Listed in the table are the minimum direct gaps of 15 crystals of two elements, computed with PBE using the CP2K 2026.2 code. Before these calculations, the structures had been relaxed with another method, PBEsol. The mean atomic mass, by contrast, is not a result of the calculations. It can be found from the formula.

| crystal | minimum direct gap (eV) | mean atomic mass (u) |
|---|---|---|
| MoSn2 (P6_222) | 0.3 | 111.1 |
| Si3Sn (Fmm2) | 0.3 | 50.7 |
| SiSn (P3m1) | 0.6 | 73.4 |
| CoF2 (P4_2/mnm) | 0.8 | 32.3 |
| K2S3 (Cmc2_1) | 1.4 | 34.9 |
| WO3 (P2_1/c) | 1.4 | 58.0 |
| GaN (zinc blende) | 1.7 | 41.9 |
| SnO2 (Imma) | 1.8 | 50.2 |
| SiS2 (P6_222) | 1.9 | 30.7 |
| Ge3N4 (Fd-3m) | 2.2 | 39.1 |
| Na2S (Pnma) | 2.3 | 26.0 |
| GeO2 (P6_3/mmc) | 2.4 | 34.9 |
| BP (zinc blende) | 3.4 | 20.9 |
| MgO (R-3m) | 4.1 | 20.2 |
| SiO2 (C2) | 5.7 | 20.0 |

Crystals with a higher mean atomic mass tend to have a smaller minimum direct gap, although the trend is not strict. Not every pair follows this pattern. Compare SnO2 and CoF2: SnO2 has the higher mean atomic mass, 50.2 u to 32.3 u, and still its minimum direct gap, 1.8 eV, is larger than the 0.8 eV of CoF2. We see a further exception when GeO2 is compared with SiS2. Here GeO2 has the higher mean atomic mass, 34.9 u against 30.7 u for SiS2. Its minimum direct gap, however, is larger: 2.4 eV for GeO2 and 1.9 eV for SiS2. The mean minimum direct gap is 0.8 eV for the 4 crystals that contain tin and 2.5 eV for all other crystals in the table.